For this table we took 8 sheets that contain boron and ran PBE calculations in CP2K to get their mean nearest-neighbour distance and in-plane Young's modulus.

| crystal | mean nearest-neighbour distance (Å) | in-plane Young's modulus (N/m) |
|---|---|---|
| AlBAs2 | 2.067 | 71.60 |
| AlBP2 | 1.968 | 82.88 |
| BSb | 2.159 | 88.66 |
| BAs | 1.957 | 115.92 |
| BP | 1.852 | 136.85 |
| AlBN2 | 1.539 | 148.68 |
| B3P2N | 1.598 | 164.26 |
| B3PN2 | 1.542 | 207.81 |

There was a rough trend the other way round: a larger mean nearest-neighbour distance tended to come with a lower in-plane Young's modulus. One exception was BSb against AlBAs2. BSb had the larger mean nearest-neighbour distance (2.159 Å against 2.067 Å), yet its in-plane Young's modulus was higher, 88.66 N/m against 71.60 N/m.